**Computed energy above the bulk and work function of sheets that contain sulfur**

The table lists the energy above the bulk and work function of 7 sheets that contain sulfur, calculated at the LDA level with CP2K.

| crystal | form | energy above the bulk (J/m²) | work function (eV) |
|---|---|---|---|
| CoMoSe2S2 | 2 layers | 0.398 | 4.838 |
| MoSO | 2 layers | 0.333 | 5.426 |
| VS2 | 2 layers | 0.386 | 5.605 |
| GeSeS | single layer | 0.229 | 5.784 |
| MoSnS4 | 2 layers | 0.430 | 5.997 |
| VSnS4 | single layer | 0.364 | 6.056 |
| ZrMoS4 | 2 layers | 0.388 | 6.371 |

The largest work function in the table, 6.371 eV, belongs to ZrMoS4, and the smallest, 4.838 eV, to CoMoSe2S2. Within this table, no clear relation between the work function and the energy above the bulk is apparent.